The table lists the formation energy and elastic constant C12 of 12 crystals that contain germanium, calculated with SevenNet-0 in SevenNet 0.13.0.

| crystal | structure | formation energy (eV/atom) | C12 (GPa) |
|---|---|---|---|
| Zr3Ge3N8 | R3 | -0.6208 | 107 |
| Fe6Ge2B | P-62m | -0.2382 | 130 |
| Ge3Sn3N8 | R-3m | 0.1002 | 116 |
| CoGe | P2_13 | -0.2352 | 143 |
| ThOs2Ge2 | I4/mmm | -0.4667 | 116 |
| Ge7Pb | P3m1 | 0.0826 | 30 |
| BaGeO3 | P6_3/mmc | -2.2083 | 52 |
| Ge4Te3Se | Pm-3m | -0.1216 | 8 |
| TaSi4Ge5 | I-4m2 | 0.2039 | 67 |
| Si6GeCO16 | P-4 | -2.4338 | 0 |
| GeSe | rock salt | -0.2002 | 4 |
| GeTe | rock salt | -0.1140 | 4 |

At the top of the range of formation energy is TaSi4Ge5 with 0.2039 eV/atom. At the bottom is Si6GeCO16 with -2.4338 eV/atom. In this table, no clear link between the formation energy and the elastic constant C12 can be seen.